## A computational survey of bulk modulus and band gap in crystals of space group P6_3/mmc

Here I report calculated bulk modulus and band gap for 6 crystals of space group P6_3/mmc. All values come from LDA calculations carried out in VASP.

\begin{tabular}{lrr}
\hline
crystal & bulk modulus (GPa) & band gap (eV) \\
\hline
Pd & 226 & 0.00 \\
AlCuO2 & 197 & 2.18 \\
ScN & 183 & 0.22 \\
WS2 & 63 & 0.85 \\
SrAgAs & 63 & 0.00 \\
MoSe2 & 54 & 0.71 \\
\hline
\end{tabular}

Pd shows the highest bulk modulus in the table, 226 GPa, while MoSe2 shows the lowest, 54 GPa. I find no clear relation between the band gap and the bulk modulus in this set.